Table of defect formation energy and gap between filled and empty levels, point defects in crystals that contain sulfur

Below are 12 point defects in crystals that contain sulfur. For each, defect formation energy and gap between filled and empty levels were calculated with PBE+D3(BJ), using VASP 6.6.1.

```
crystal      crystal structure                                               defect  defect formation energy (eV)  gap between filled and empty levels (eV)
W2MoSe2S4                 P3m1     Mo-on-W antisite (site 1 of 2), cell of 36 atoms                          −0.3                                      0.69
In8Se5S3                    Pm     S-on-Se antisite (site 1 of 5), cell of 32 atoms                          −0.2                                      0.52
Zr2SeS3                   P3m1     Se-on-S antisite (site 3 of 3), cell of 54 atoms                           0.5                                      0.34
Ga2SeS                    P3m1           Se vacancy (site 1 of 4), cell of 47 atoms                           2.5                                      0.57
Hf4TeSe6S                   Pm                    Te interstitial, cell of 25 atoms                           2.6                                      0.00
Ga8Te3Se3S2               P3m1           Se vacancy (site 2 of 3), cell of 47 atoms                           3.1                                      0.21
Mo2SeS3                   P3m1            S vacancy (site 3 of 3), cell of 23 atoms                           3.4                                      0.05
W4Se3S5                   P3m1            S vacancy (site 1 of 5), cell of 35 atoms                           3.5                                      0.51
HfSnSe2S2                 P3m1                  Sn-on-Hf antisite, cell of 24 atoms                           3.6                                      0.00
WMo3Se3S5                   Pm  Mo vacancy (next to 4 S and 2 Se), cell of 23 atoms                           5.8                                      0.06
MoTeS                    P-3m1           Mo vacancy (next to 6 S), cell of 35 atoms                           5.9                                      0.00
W4SeS7                    P3m1            W vacancy (site 1 of 4), cell of 47 atoms                           6.4                                      0.00
```

Where the defect formation energy is higher, the gap between filled and empty levels is mostly smaller. The Mo vacancy in WMo3Se3S5 does not follow this. Its defect formation energy is higher than that of the Te interstitial in Hf4TeSe6S, 5.8 eV against 2.6 eV. Yet its gap between filled and empty levels is larger: 0.06 eV against 0.00 eV. The S vacancy in W4Se3S5 and the Se vacancy in Ga8Te3Se3S2 likewise do not follow the tendency. For the S vacancy in W4Se3S5, the defect formation energy is 3.5 eV. For the Se vacancy in Ga8Te3Se3S2, it is 3.1 eV. The gap between filled and empty levels is 0.51 eV for the S vacancy in W4Se3S5 and 0.21 eV for the Se vacancy in Ga8Te3Se3S2. So the S vacancy in W4Se3S5 has the higher defect formation energy, but its gap between filled and empty levels is larger. The W vacancy in W4SeS7 has the highest defect formation energy in the table, 6.4 eV. The lowest defect formation energy belongs to the Mo-on-W antisite in W2MoSe2S4, with −0.3 eV. The defects carry no charge. Their energies assume atoms are exchanged with the pure elements.